**Calculated density, lattice parameter a and formation energy of crystals of space group P-62m that contain iridium**

We calculated the density, lattice parameter a and formation energy of 9 crystals of space group P-62m that contain iridium with PBEsol, using the unnamed code, and list them in the following table. The listed mean atomic mass derives from composition alone, not from the calculations.

| crystal | density (g/cm³) | mean atomic mass (u) | a (Å) | formation energy (eV/atom) |
|---|---|---|---|---|
| Sc3Al3Ga2Ir | 5.85 | 60.8 | 6.6267 | -0.813 |
| Al2Ir | 9.47 | 82.1 | 7.0999 | -0.755 |
| TiIrSi | 10.42 | 89.4 | 6.2610 | -1.011 |
| Zr3Al3PdIr2 | 9.13 | 93.9 | 7.1859 | -0.891 |
| ScIrAs | 10.72 | 104.0 | 6.4763 | -1.008 |
| Ti3In3Ir2 | 10.47 | 109.1 | 7.2991 | -0.545 |
| ScIrSb | 10.68 | 119.6 | 6.7563 | -0.761 |
| HfIrSi | 14.29 | 132.9 | 6.3961 | -1.098 |
| LaCdIr | 11.06 | 147.8 | 7.4975 | -0.475 |

Of all entries, LaCdIr has the largest lattice parameter a, at 7.4975 Å, and TiIrSi the smallest lattice parameter a, at 6.2610 Å. The lattice parameter a is usually larger where the formation energy is higher. Exceptions exist. One is ScIrSb, whose formation energy of -0.761 eV/atom is higher than the -0.891 eV/atom of Zr3Al3PdIr2, while its lattice parameter a of 6.7563 Å is smaller than the 7.1859 Å of Zr3Al3PdIr2.